The following 7 crystals that contain potassium were calculated with PBE in the unnamed code, and the table gives their band gap and maximum atomic spin moment.

| crystal | structure | band gap (eV) | max. spin moment of an atom (μB) |
|---|---|---|---|
| KHf2TiO6 | C2/m | 0.153 | 0.617 |
| RbKNiO2 | Cmcm | 1.010 | 1.182 |
| KNiF3 | cubic perovskite | 1.531 | 1.557 |
| K2MnS2 | Ibam | 0.980 | 4.061 |
| KGdRu2S6 | P4/mmm | 0.000 | 6.893 |
| KGdIr2S6 | P4/mmm | 0.000 | 6.894 |
| KGdIr2Se6 | P4/mmm | 0.000 | 6.903 |

There is a tendency for the maximum atomic spin moment to be smaller in crystals whose band gap is larger, with some exceptions. The tendency does not hold for KNiF3 compared with KHf2TiO6. With a larger band gap (1.531 eV, against 0.153 eV for KHf2TiO6), KNiF3 has a larger maximum atomic spin moment, 1.557 μB against 0.617 μB. Splitting the table by whether the crystals contain gadolinium gives mean maximum atomic spin moments of 6.897 μB for those 3 crystals and 1.854 μB for the others.